# Effective electron mass and formation energy across a set of crystals that contain lithium

Each row of the table is one of 12 crystals that contain lithium. The columns hold effective electron mass and formation energy. These were obtained from calculations with PBE in VASP 6.6.1.

```
crystal       structure  electron mass (mₑ)  formation energy (eV/atom)
Li2Ag2SO           Immm                 0.3                       -0.86
Li2TiO3            C2/c                 1.0                       -2.67
Li6AsPO8             Pm                 0.8                       -2.19
NaLiNb2Se6           R3                 0.5                       -0.73
LiPbIO             C2/m                 0.5                       -1.27
Li3AgBrCl3         I4mm                 0.4                       -1.42
NaLiNbPS6            R3                 1.3                       -0.64
BaSrLi2B6S12         P1                 1.7                       -0.92
NaLiTaNbSe6          R3                 0.4                       -0.73
Li2ZrTeO6            R3                 0.8                       -2.13
Li2Nb2CdO7       I4/mmm                 0.4                       -2.26
Li2AgF3            C2/m                 0.7                       -2.22
```

The formation energy does not follow the effective electron mass in any clear way here. Consider the 3 crystals that contain sodium. Their formation energy averages -0.70 eV/atom. The remaining crystals average -1.77 eV/atom. The formation energy is highest for NaLiNbPS6 (-0.64 eV/atom) and lowest for Li2TiO3 (-2.67 eV/atom).